Bulk modulus, formation energy, density and longitudinal speed of sound of crystals of space group P6_3/mmc

The table lists the bulk modulus, formation energy, density and longitudinal speed of sound of 13 crystals of space group P6_3/mmc. The values were calculated with r2SCAN in the unnamed code.

| crystal | bulk modulus (GPa) | formation energy (eV/atom) | density (g/cm³) | longitudinal speed of sound (km/s) |
|---|---|---|---|---|
| Zr2RuB | 152.85 | -0.2826 | 7.423 | 5.3 |
| InCuO2 | 140.49 | -1.3283 | 6.388 | 5.5 |
| MnNiSn | 108.16 | -0.1771 | 8.419 | 4.3 |
| Ti2InGe | 92.22 | -0.2877 | 6.061 | 5.1 |
| GaInSe3 | 64.44 | -0.5078 | 5.625 | 4.1 |
| Ti3AlC2 | 168.46 | -0.9294 | 4.252 | 9.1 |
| Rb3Mo2Cl9 | 14.60 | -1.7114 | 3.278 | 2.7 |
| Ti2InB | 110.82 | -0.4619 | 5.670 | 6.1 |
| TiMoN2 | 324.79 | -1.0775 | 7.277 | 9.2 |
| Fe3As | 138.65 | -0.0252 | 7.972 | 5.0 |
| Hf3AlC2 | 164.04 | -0.9361 | 10.648 | 5.6 |
| NaIn2 | 31.78 | -0.2307 | 5.297 | 3.2 |
| Rb3W2Cl9 | 15.71 | -1.5840 | 4.062 | 2.6 |

Among these crystals, the bulk modulus is highest for TiMoN2 and lowest for Rb3Mo2Cl9. The values are 324.79 GPa and 14.60 GPa. Crystals with a higher longitudinal speed of sound mostly have a higher bulk modulus as well. Compare Ti2InB and Zr2RuB. The longitudinal speed of sound is 6.1 km/s for Ti2InB and 5.3 km/s for Zr2RuB. The bulk modulus is 110.82 GPa for Ti2InB and 152.85 GPa for Zr2RuB. So Ti2InB has the higher longitudinal speed of sound but the lower bulk modulus. With a longitudinal speed of sound of 9.1 km/s, Ti3AlC2 is close to TiMoN2 at 9.2 km/s. Yet the bulk modulus of Ti3AlC2 is 168.46 GPa, against 324.79 GPa for TiMoN2. The table holds 4 crystals that contain titanium. The mean bulk modulus is 174.07 GPa for these and 92.30 GPa for the rest.